Below you find the defect formation energy and maximum shift of a host atom for 7 nitrogen interstitials. The numbers are calculated values. We used r2SCAN in the unnamed code.

```
crystal   crystal structure                                                                    defect  defect formation energy (eV)  max. shift of a host atom (Å)
Pd                      fcc                                          N interstitial, cell of 28 atoms                         1.331                           0.05
Al                      fcc                                          N interstitial, cell of 28 atoms                        -0.878                           0.12
HfTa2Si6               C222                                          N interstitial, cell of 37 atoms                         0.788                           0.30
ZnAl3C3                 R3m                                          N interstitial, cell of 29 atoms                        -0.682                           0.45
Sc2InN3               P-3m1  N interstitial, +3% biaxial strain in the (0001) plane, cell of 25 atoms                         3.316                           0.62
YSc3AlN5                R3m                                          N interstitial, cell of 31 atoms                         2.846                           0.66
Ga3InN4              P6_3mc                                          N interstitial, cell of 49 atoms                         3.729                           0.75
```

The maximum shift of a host atom spans a range from 0.05 Å for the N interstitial in Pd to 0.75 Å for the N interstitial in Ga3InN4. In most cases a higher defect formation energy goes with a larger maximum shift of a host atom. The tendency does not always hold. For the N interstitial in Pd the defect formation energy is 1.331 eV, for the N interstitial in ZnAl3C3 it is -0.682 eV. The maximum shift of a host atom of the N interstitial in Pd is 0.05 Å, which is smaller than the 0.45 Å of the N interstitial in ZnAl3C3. The mean maximum shift of a host atom is 0.68 Å for the 3 crystals that contain nitrogen. It is 0.23 Å for all the others.